Mean nearest-neighbour distance, isotopically pure lattice thermal conductivity at 300 K and minimum direct gap across crystals that contain gallium

The table below lists the mean nearest-neighbour distance, isotopically pure lattice thermal conductivity at 300 K and minimum direct gap of 7 crystals that contain gallium, calculated with r2SCAN in the unnamed code.

```
crystal     structure  mean nearest-neighbour distance (Å)  lattice thermal conductivity at 300 K, single isotopes (W/(m K))  minimum direct gap (eV)
ZnGaCuSe3          Cm                                2.403                                                                 8                    0.435
GaIn2As3        I-4m2                                2.561                                                                17                    0.198
Ga5Sb2As3        Imm2                                2.489                                                                20                    0.285
AlGa2InAs4       Amm2                                2.477                                                                23                    0.826
Ga5As4P          Imm2                                2.417                                                                33                    1.198
Ga3AsP2         P-4m2                                2.382                                                                40                    1.750
GaIn3P4          Pmm2                                2.462                                                                42                    1.180
```

Of the crystals in the table, GaIn2As3 has the largest mean nearest-neighbour distance, 2.561 Å, and Ga3AsP2 the smallest, 2.382 Å. The table suggests that the mean nearest-neighbour distance generally runs against the minimum direct gap: crystals whose minimum direct gap is larger mostly have a mean nearest-neighbour distance that is smaller. GaIn3P4 is one case that doesn't fit. Its minimum direct gap of 1.180 eV is larger than the 0.435 eV of ZnGaCuSe3. Its mean nearest-neighbour distance of 2.462 Å is larger than the 2.403 Å of ZnGaCuSe3.